Density of states near the Fermi level and work function computed for a set of films with (100) faces that contain aluminium

We report the density of states near the Fermi level and work function of 6 films with (100) faces that contain aluminium. All values were computed with PBEsol in Quantum ESPRESSO 7.5. All structures had been relaxed with PBE before these calculations.

| crystal | crystal structure | film | DOS within 0.2 eV of the Fermi level (states/eV per atom) | work function (eV) |
|---|---|---|---|---|
| Al4CuRu(100) | I422 | 12.0 Å | 0.51 | 4.20 |
| AlAu(100) | – | 13 Å, Al at the surface | 0.27 | 4.42 |
| AlGa(100) | Aem2 | 4.6 Å | 0.49 | 4.43 |
| Ti3Al10Ag2(100) | – | 11 Å, Ag at the surface | 0.59 | 4.46 |
| VAl3(100) | I4/mmm | 9.4 Å | 0.64 | 4.48 |
| TiAl4(100) | – | 11 Å, Al at the surface | 0.56 | 4.48 |

A higher density of states near the Fermi level usually goes with a larger work function in this set. The trend does not hold for Al4CuRu(100) and AlAu(100). Al4CuRu(100) has a density of states near the Fermi level of 0.51 states/eV per atom, which is higher than the 0.27 states/eV per atom of AlAu(100). Its work function of 4.20 eV is still smaller than the 4.42 eV of AlAu(100).